Results for crystals of four elements: volume per atom, longitudinal speed of sound and Debye temperature

We calculated volume per atom, longitudinal speed of sound and Debye temperature for 11 crystals of four elements. The method was PET-OMat-S and the program was UPET 0.3.1. The results are collected in the table below. Unlike the other columns, the mean atomic mass was not computed. It is simply read off from the formula.

```
crystal       structure  volume per atom (Å³)  longitudinal speed of sound (km/s)  mean atomic mass (u)  elastic Debye temperature (K)
CrW2MoN4             Cm                  9.70                                7.13                    71                          642.1
FeCo2NiB2          Fmm2                  8.79                                6.92                    42                          580.1
CdNiSi2O6          C2/c                 11.53                                5.98                    32                          493.6
Ni3PdIr2Si3        Amm2                 12.53                                5.34                    83                          379.7
Zr3Hf4IrSi8          Pm                 16.94                                5.35                    88                          377.7
Ru2Sb2TeS          P2_1                 20.75                                5.17                   101                          363.9
Al3CoNiIr          P3m1                 12.62                                5.39                    65                          357.9
MnFeNi2Pt4       I4/mmm                 13.78                                4.19                   126                          336.9
ZrMnOsMo          I-4m2                 15.65                                4.84                   108                          307.1
ZnCd2HgS4            Pc                 24.71                                3.97                    77                          225.9
Cd10Te3Se5S2         Pm                 30.96                                3.42                    98                          178.5
```

Compare the columns for Debye temperature and longitudinal speed of sound. Where the Debye temperature is higher, the longitudinal speed of sound is mostly higher too. Not every pair fits. Compare Ni3PdIr2Si3 (Debye temperature 379.7 K, longitudinal speed of sound 5.34 km/s) with Al3CoNiIr (Debye temperature 357.9 K, longitudinal speed of sound 5.39 km/s). The Debye temperature is higher for Ni3PdIr2Si3, and yet the longitudinal speed of sound is lower. For the Debye temperature, the two ends of the range are CrW2MoN4 and Cd10Te3Se5S2. CrW2MoN4 sits at the top with 642.1 K, and Cd10Te3Se5S2 sits at the bottom with 178.5 K. Averaged over the 3 crystals that contain sulfur, the Debye temperature is 256.1 K. Averaged over all other crystals, it is 434.4 K.

We should keep one limit in mind. These calculations cannot tell us whether every crystal here can actually be made, and some exist only on paper.